# Calculated band gaps for crystals that contain sulfur

Calculated values of band gaps for 7 crystals that contain sulfur follow. Method: HSE06@PBE, program: GPAW. The crystal structures had been relaxed with PBE+D3(BJ) before these calculations. The column of mean atomic mass was taken from the formulas, not computed.

```
crystal        structure  mean atomic mass (u)  band gap (eV)
Al8Te2Se5S          P3m1                    56           1.27
Al4Te2SeS             Cm                    59           1.39
GaInSeS           P6_3mc                    74           1.28
AlGaIn4Se3S3          Cm                    74           2.01
Sb2As2Te3SeS2        P-1                    92           0.58
W2Se3S            P2_1/m                   106           1.26
HgS               P3_221                   116           1.95
```

The mean atomic mass and the band gap do not follow each other in any clear way here.